The band gap and effective hole mass of crystals that contain magnesium as calculated

This table holds calculated band gap and effective hole mass for 9 crystals that contain magnesium. I ran the calculations in GPAW 26.7.0 at the PBEsol+SOC level. The crystal structures come from an earlier relaxation with PBEsol. Unlike the other columns, the mean atomic mass comes from the formula, not from the calculations.

```
crystal             band gap (eV)  mean atomic mass (u)  hole mass (mₑ)
MgScSe2I (I-4m2)             1.62                  70.8           1.148
MgCd3Se2S2 (Cmm2)            1.09                  72.9           0.298
MgO (rock salt)              4.66                  20.2           1.000
Mg2ZnCdTe4 (P-4m2)           1.15                  92.1           0.236
MgZnSi2As4 (I-4)             1.02                  55.7           0.169
MgS (rock salt)              2.71                  28.2           0.534
CsKMgTe2 (P-4m2)             1.07                  90.3           0.993
MgSe (rock salt)             1.63                  51.6           0.330
Mg2SeS (P3m1)                2.62                  39.9           0.631
```

In most pairs of crystals, the one with the higher mean atomic mass has the smaller band gap. The tendency does not hold for Mg2ZnCdTe4 and MgZnSi2As4. The mean atomic mass of Mg2ZnCdTe4 is higher (92.1 u against 55.7 u), but its band gap (1.15 eV) is larger than that of MgZnSi2As4 (1.02 eV). The band gap drops steadily as the changing element moves down its group (MgO 4.66 eV, MgS 2.71 eV, MgSe 1.63 eV). Not all of the crystals here are known to be makeable, and calculations of this kind do not decide it. Some exist only on paper.